For 10 crystals that contain manganese we compute the maximum atomic spin moments with RPBE in GPAW. The table gives the values. We take the crystal structures as relaxed with LDA and do not relax them again. The column for the mean atomic mass follows from each formula and needs no calculation.

<table>
<tr><th>crystal</th><th>structure</th><th>mean atomic mass (u)</th><th>max. spin moment of an atom (μB)</th></tr>
<tr><td>LaMn2BiSb</td><td>P3m1</td><td>115.9</td><td>3.488</td></tr>
<tr><td>MnPd3</td><td>Cu3Au type</td><td>93.5</td><td>3.742</td></tr>
<tr><td>MnGe</td><td>P2_13</td><td>63.8</td><td>1.389</td></tr>
<tr><td>SrMn2BiSb</td><td>P3m1</td><td>105.6</td><td>3.551</td></tr>
<tr><td>BaMn2BiSb</td><td>P3m1</td><td>115.6</td><td>3.600</td></tr>
<tr><td>Mn2As</td><td>P4/nmm</td><td>61.6</td><td>2.473</td></tr>
<tr><td>MnPt3</td><td>Cu3Au type</td><td>160.0</td><td>3.612</td></tr>
<tr><td>MgMn2BiSb</td><td>P3m1</td><td>93.0</td><td>1.661</td></tr>
<tr><td>MnZn3</td><td>Cu3Au type</td><td>62.8</td><td>2.186</td></tr>
<tr><td>CaMn2BiSb</td><td>P3m1</td><td>96.1</td><td>3.465</td></tr>
</table>

The maximum atomic spin moment and the mean atomic mass tend to move together: where the maximum atomic spin moment is larger, the mean atomic mass is usually higher too. MnPd3 departs from this tendency. Its maximum atomic spin moment is larger than that of LaMn2BiSb (3.742 μB against 3.488 μB), but its mean atomic mass is lower (93.5 u against 115.9 u). The maximum atomic spin moment barely separates SrMn2BiSb (3.551 μB) from MnPt3 (3.612 μB), while the mean atomic mass does: 105.6 u against 160.0 u. The maximum atomic spin moment is largest for MnPd3, at 3.742 μB, and smallest for MnGe, at 1.389 μB.

Calculations of this kind leave open whether each crystal can actually be made, and some of the crystals exist only on paper.